# Table: effective electron mass and minimum direct gap of crystals that contain gallium

For 12 crystals that contain gallium, we calculated the effective electron mass and minimum direct gap with PBE, using Quantum ESPRESSO 7.5. The results are collected in the following table. No calculation is involved in the mean atomic mass. It is fixed by the formula.

| crystal | structure | mean atomic mass (u) | electron mass (mₑ) | minimum direct gap (eV) |
|---|---|---|---|---|
| Lu3GaO6 | R3 | 69.06 | 0.39 | 4.1 |
| Ga3As2P | I-4m2 | 65.00 | 0.04 | 0.6 |
| Ga3In5O12 | P1 | 48.76 | 0.15 | 1.2 |
| Al3GaInN5 | R3m | 33.55 | 0.22 | 1.2 |
| Ga2B3PN4 | Imm2 | 25.89 | 0.41 | 1.0 |
| AlGaO3 | R3 | 28.94 | 0.32 | 3.8 |
| YAl3Ga2N6 | P3m1 | 32.78 | 0.24 | 2.2 |
| Ca3Ga2N4 | C2/c | 35.08 | 0.24 | 1.9 |
| LaGa2BiO6 | R3 | 58.33 | 0.66 | 3.2 |
| Ga4AsP3 | P-43m | 55.84 | 0.09 | 1.2 |
| Sc2GaIn3N6 | Cm | 49.01 | 0.11 | 0.8 |
| ScGa2BiO6 | R3 | 48.94 | 0.71 | 3.2 |

- The largest minimum direct gap in the table belongs to Lu3GaO6, with 4.1 eV, and the smallest to Ga3As2P, with 0.6 eV.
- Crystals with a larger effective electron mass mostly have a larger minimum direct gap as well.
- An exception: Ga2B3PN4 has an effective electron mass of 0.41 mₑ and YAl3Ga2N6 one of 0.24 mₑ, so the effective electron mass of Ga2B3PN4 is larger. Even so, the minimum direct gap of Ga2B3PN4 (1.0 eV) is smaller than that of YAl3Ga2N6 (2.2 eV).
- Among the entries, 5 crystals contain oxygen. Their minimum direct gap averages 3.1 eV, and that of the other crystals 1.3 eV.